For 16 crystals of space group I-4m2, we worked out the effective electron mass and volume per atom. The method was LAK, and the program was VASP 6.6.1. The table shows the values.

| crystal | electron mass (mₑ) | volume per atom (Å³) |
|---|---|---|
| In5AsP4 | 0.078 | 27.3 |
| Ga2In3P5 | 0.116 | 24.3 |
| Al2In3P5 | 0.216 | 24.2 |
| Ga5As4P | 0.071 | 23.3 |
| Ga3As2P | 0.083 | 22.9 |
| HfTiS4 | 0.318 | 22.9 |
| Si5Sn | 0.302 | 22.8 |
| ThHfSi2O8 | 1.944 | 12.2 |
| YTaGe2O8 | 1.874 | 12.1 |
| Hf2SiSnO8 | 0.575 | 12.0 |
| Hf2TiSiO8 | 1.802 | 11.6 |
| Hf2SiGeO8 | 0.574 | 11.3 |
| HfSi2SnO8 | 0.451 | 10.7 |
| ScNbSi2O8 | 2.287 | 10.6 |
| HfSi2GeO8 | 0.418 | 10.1 |
| Ga3B2N5 | 0.327 | 9.2 |

Crystals with a larger volume per atom mostly have a smaller effective electron mass. This is a trend, not a strict rule. The trend does not hold for ThHfSi2O8 and Ga3B2N5. ThHfSi2O8 has a volume per atom of 12.2 Å³ and Ga3B2N5 one of 9.2 Å³. Still, the effective electron mass of ThHfSi2O8 is larger: 1.944 mₑ against 0.327 mₑ. Of all the crystals, In5AsP4 has the largest volume per atom (27.3 Å³). Ga3B2N5 has the smallest volume per atom (9.2 Å³).